Listed below are 14 crystals that contain molybdenum with their volume per atom, density and formation energy, calculated in SevenNet at the SevenNet-0 level. The mean atomic mass follows from the chemical formula and is not a result of the calculations.

```
crystal,mean atomic mass (u),volume per atom (Å³),density (g/cm³),formation energy (eV/atom)
YInMoGeS8 (I-4m2),52.40,25.2,3.46,-0.5706
CrMo2SiN4 (P-3m1),41.00,9.4,7.23,-0.3133
FeMoB (Fmmm),54.20,10.9,8.28,-0.2649
NbMoN2 (Pmm2),54.22,10.7,8.41,-0.6362
MoC (NiAs type),53.98,10.5,8.51,-0.1003
Ti2CuMo9 (C2/m),85.24,15.5,9.12,-0.1029
HfTiMo2N4 (Pmm2),59.29,10.5,9.37,-0.9565
Zr3Mo3Bi2 (R32),122.44,20.7,9.84,0.1115
CuRh2Mo2 (I4mm),92.25,14.6,10.52,-0.1317
Co3Rh3WMo (P-4m2),95.66,13.2,12.01,-0.1328
TaWMoN3 (P3m1),83.79,10.6,13.15,-0.5396
TaW3Mo2 (Amm2),154.06,16.4,15.58,-0.1446
W2Mo (CdI2 type),154.54,16.1,15.90,-0.0307
W3Mo (Fm-3m),161.87,16.2,16.64,-0.0251
```

As a tendency, the crystals with the higher mean atomic masses also have the higher densities. Zr3Mo3Bi2 and TaWMoN3 depart from this tendency. The mean atomic mass of Zr3Mo3Bi2 is higher (122.44 u against 83.79 u), but its density is lower (9.84 g/cm³ against 13.15 g/cm³).

Zr3Mo3Bi2 has the heavier atoms, yet it is less dense than TaWMoN3. Its atoms take up more room, 20.7 Å³ per atom against 10.6 Å³. Since density is mean atomic mass divided by volume per atom, this accounts for the difference. Averaged over the 5 crystals that contain tungsten, the density is 14.66 g/cm³. For the remaining crystals it is 8.30 g/cm³.